Calculations with optB88-vdW in CP2K give the Fermi velocity, density and density of states near the Fermi level of the 9 crystals of space group F-43m collected in the table.

```
crystal	mean Fermi velocity (×10⁵ m/s)	density (g/cm³)	DOS within 0.2 eV of the Fermi level (states/eV per atom)
TiAlRuW	3.3	10.0	1.15
TiAlIrW	3.1	12.5	1.08
TiAlCuW	2.0	8.9	0.88
Li2GaPd	8.4	5.5	0.37
Li2GaPt	8.5	8.2	0.35
Li2AlPt	8.6	7.0	0.34
Li2GaRh	7.6	5.7	0.34
Li2AlAg	10.0	3.9	0.33
Li2GaAu	10.1	7.7	0.30
```

No crystal in the table exceeds TiAlIrW in density, which reaches 12.5 g/cm³ there, and none falls below Li2AlAg, at 3.9 g/cm³. On the whole, the density of states near the Fermi level is higher where the density is higher, though the tendency is not without exceptions. Not every pair fits, however. For Li2GaAu and Li2GaPd the density is 7.7 g/cm³ and 5.5 g/cm³, and the density of states near the Fermi level is 0.30 states/eV per atom and 0.37 states/eV per atom, so the higher density here goes with the lower density of states near the Fermi level. The mean density is 10.5 g/cm³ for the 3 crystals that contain titanium and 6.3 g/cm³ for the rest of the table.